### Formation energy and effective electron mass for a set of crystals that contain cadmium

The table below lists the formation energy and effective electron mass of 8 crystals that contain cadmium, calculated with r2SCAN in GPAW. The mean atomic mass in the table is not a result of the calculations but follows directly from the formula.

```
crystal	formation energy (eV/atom)	mean atomic mass (u)	electron mass (mₑ)
MgZnCd2O4 (Cmc2_1)	-1.69	47.31	0.196
CdSnO3 (C2/m)	-1.55	55.82	0.206
ZnAlCdAgS4 (I-4)	-0.92	55.11	0.211
MnCdSe2 (Cm)	-0.84	81.32	0.171
In2CdSe3S (P1)	-0.75	87.29	0.163
GaInCdSe4 (P222)	-0.73	87.55	0.154
Cd5Te4Se (I-4)	-0.60	115.14	0.089
K4CdSb2 (R-3m)	-0.56	73.19	0.250
```

In terms of effective electron mass, K4CdSb2 comes out on top with 0.250 mₑ, and Cd5Te4Se at the bottom with 0.089 mₑ. Mean atomic mass and effective electron mass run roughly against each other: the crystals with a higher mean atomic mass mostly have a smaller effective electron mass. Exceptions exist, such as K4CdSb2 compared with MgZnCd2O4. The mean atomic mass of K4CdSb2 (73.19 u) is higher than that of MgZnCd2O4 (47.31 u), but its effective electron mass (0.250 mₑ) is larger than 0.196 mₑ. The mean effective electron mass is 0.144 mₑ for the 4 crystals that contain selenium and 0.216 mₑ for all others in the table.